For 11 crystals that contain oxygen, the band gap and mean nearest-neighbour distance were computed at the MS0 level with VASP. The table gives the results.

| crystal | structure | band gap (eV) | mean nearest-neighbour distance (Å) |
|---|---|---|---|
| Ba2InBiO6 | Fm-3m | 0.000 | 2.29 |
| TiVO4 | I-4m2 | 0.000 | 1.92 |
| Ba2SiGeO6 | Fm-3m | 0.425 | 2.06 |
| Sr2SiGeO6 | Fm-3m | 1.672 | 2.00 |
| KTaO3 | cubic perovskite | 2.437 | 2.16 |
| Ba2ZrPbO6 | Fm-3m | 2.527 | 2.28 |
| Ca2SiGeO6 | Fm-3m | 2.653 | 1.96 |
| LaGaO3 | R-3c | 4.066 | 2.07 |
| MgTiO3 | R-3 | 4.072 | 1.92 |
| LuGaO3 | R-3c | 4.312 | 2.00 |
| ZrHf3O8 | I-42m | 4.999 | 2.04 |

Along Ca2SiGeO6 2.653 eV, Sr2SiGeO6 1.672 eV, Ba2SiGeO6 0.425 eV, where a single element moves down its group, the band gap falls steadily. Knowing the band gap of a crystal here says little about its mean nearest-neighbour distance. Crystals that contain barium (3 in the table) reach a mean band gap of 0.984 eV, compared with 3.026 eV for the rest.